Computed change in volume per atom and distance to the site's neighbours for a set of bismuth-doped crystals

The table below lists the change in volume per atom and distance to the site's neighbours of 12 bismuth-doped crystals, calculated with LDA in the unnamed code.

```
crystal        crystal structure                                                             defect  change in volume (%)  mean distance to neighbours (Å)
CoSi2                   fluorite                                         Bi-doped, cell of 24 atoms                   4.7                           2.4327
TaSe2                   P6_3/mmc                                         Bi-doped, cell of 24 atoms                   3.8                           2.7955
MoN                     P6_3/mmc                                         Bi-doped, cell of 32 atoms                   3.8                           2.3564
Nb2CN                       R-3m                                         Bi-doped, cell of 28 atoms                   3.3                           2.3418
Si4GeSn3                   P-43m                                         Bi-doped, cell of 32 atoms                   2.5                           2.7127
Mg2ZnCd2HgTe6                 C2                                         Bi-doped, cell of 36 atoms                   2.1                           3.0046
Si3Ge4Sn                    P3m1                                         Bi-doped, cell of 32 atoms                   2.1                           2.7494
TaNb2C3                     Immm  Bi-doped, +2% biaxial strain in the (001) plane, cell of 30 atoms                   1.4                           2.3383
Si4Ge3C                    P-43m                                         Bi-doped, cell of 64 atoms                   1.2                           2.5796
SnPb2Se3                     P-1                                         Bi-doped, cell of 24 atoms                   1.1                           2.9539
Si3SnC4                    P-43m                                         Bi-doped, cell of 64 atoms                   0.5                           2.1420
PbTe                   rock salt                                         Bi-doped, cell of 32 atoms                  -0.5                           3.1598
```

No clear relation between distance to the site's neighbours and change in volume per atom is apparent in this table. Although Bi-doped MoN and Bi-doped TaNb2C3 are close in distance to the site's neighbours, at 2.3564 Å and 2.3383 Å, their change in volume per atom differs markedly, being 3.8 % and 1.4 % respectively.